### Data set: mean nearest-neighbour distance and Debye temperature of crystals that contain cobalt

Here we report the mean nearest-neighbour distance and Debye temperature for 9 crystals that contain cobalt, all calculated with PET-OMat-S using UPET.

| crystal | structure | mean nearest-neighbour distance (Å) | elastic Debye temperature (K) |
|---|---|---|---|
| MnFeCo2Ni4 | C2/m | 2.4971 | 473.27 |
| TaCo3Ni3Mo | Pm | 2.4954 | 455.83 |
| CoNi2Mo2Si4 | P3m1 | 2.3546 | 401.24 |
| CoNi2Pt | R3m | 2.5062 | 401.08 |
| AlCoCu2 | R-3m | 2.5547 | 370.51 |
| Fe2CoPd | P-6m2 | 2.5213 | 276.18 |
| Al9CdCoMo | P-6m2 | 2.6120 | 273.58 |
| YCoGe5 | P4/mmm | 2.6235 | 250.87 |
| Fe3Co4Ni2Sn3 | P-3m1 | 2.5700 | 230.51 |

Crystals with a higher Debye temperature mostly have a smaller mean nearest-neighbour distance. Compare MnFeCo2Ni4 with CoNi2Mo2Si4: MnFeCo2Ni4 has a higher Debye temperature (473.27 K against 401.24 K), and still its mean nearest-neighbour distance is larger (2.4971 Å against 2.3546 Å). CoNi2Mo2Si4 shows the smallest mean nearest-neighbour distance (2.3546 Å), while YCoGe5 shows the largest (2.6235 Å).